**Numerical experiment: maximum atomic spin moment and gap between filled and empty levels of point defects in crystals that contain boron**

r2SCAN+rVV10 calculations in VASP supplied the maximum atomic spin moment and gap between filled and empty levels of the 6 point defects in crystals that contain boron in the following table. Structural relaxation preceded these calculations and was done with r2SCAN.

| crystal | crystal structure | defect | max. spin moment of an atom (μB) | gap between filled and empty levels (eV) |
|---|---|---|---|---|
| BPO4 | I-4 | B-on-P antisite, cell of 30 atoms | 0.41 | 1.48 |
| B2PN | R3m | P vacancy, cell of 27 atoms | 0.39 | 0.99 |
| ZrBN2Cl | I-4m2 | C-doped, cell of 25 atoms | 0.34 | 1.33 |
| Al2InBP4 | Cm | P vacancy (site 3 of 4), cell of 31 atoms | 0.18 | 0.00 |
| AlGaB2N4 | Amm2 | N vacancy (next to 2 B), cell of 31 atoms | 0.17 | 0.77 |
| B2AsP | P-4m2 | As vacancy, cell of 31 atoms | 0.11 | 0.00 |

The gap between filled and empty levels and the maximum atomic spin moment broadly go together: crystals whose gap between filled and empty levels is larger mostly have a larger maximum atomic spin moment. The tendency fails for C-doped ZrBN2Cl relative to the P vacancy in B2PN: the gap between filled and empty levels is larger for C-doped ZrBN2Cl (1.33 eV, as against 0.99 eV), whereas the maximum atomic spin moment is smaller (0.34 μB, as against 0.39 μB). For the 3 crystals that contain nitrogen, the mean gap between filled and empty levels comes to 1.03 eV. The remaining crystals average 0.49 eV.